For 8 films that contain lead, the mean nearest-neighbour distance and surface energy were calculated in the chgnet package with CHGNet 0.3.0, and the table collects the results.

```
crystal,crystal structure,film,mean nearest-neighbour distance (Å),surface energy (J/m²)
SrPbTe2(11-20),R-3m,9.4 Å,3.1115,0.242
SnPb4Te4Se(100),Imm2,6.9 Å,3.0746,0.186
Sc4CdPb(11-20),P-6m2,5.0 Å,3.0496,0.644
PbSe(110),rock salt,15.4 Å,2.9976,0.167
SnPbTe2(11-20),R-3m,4.5 Å,2.9686,0.120
SnPbTeSe(11-20),R3m,6.6 Å,2.9044,0.166
PbS(110),rock salt,6.4 Å,2.8923,0.227
RhPb(10-10),P6/mmm,16.4 Å,2.7535,0.755
```

The mean nearest-neighbour distance ranged from 2.7535 Å for RhPb(10-10) to 3.1115 Å for SrPbTe2(11-20). Across the table, the mean nearest-neighbour distance gave no clear indication of the surface energy.